Below, 6 crystals of the CsCl type are compared by their density and lattice parameter a. Every entry is a calculated result, obtained with r2SCAN in VASP 6.6.1.

```
crystal  density (g/cm³)   a (Å)
AgAu                14.4  3.2778
MgIn                 5.1  3.5726
ZrAu                12.0  3.4143
TiSe                 6.4  3.2005
TiAu                11.7  3.2586
HfAu                16.2  3.3758
```

The lattice parameter a ranges from 3.2005 Å for TiSe to 3.5726 Å for MgIn. Knowing the density of a crystal in this table says little about its lattice parameter a. The series TiAu 3.2586 Å, ZrAu 3.4143 Å, HfAu 3.3758 Å shows no steady trend in the lattice parameter a as one element moves down its group.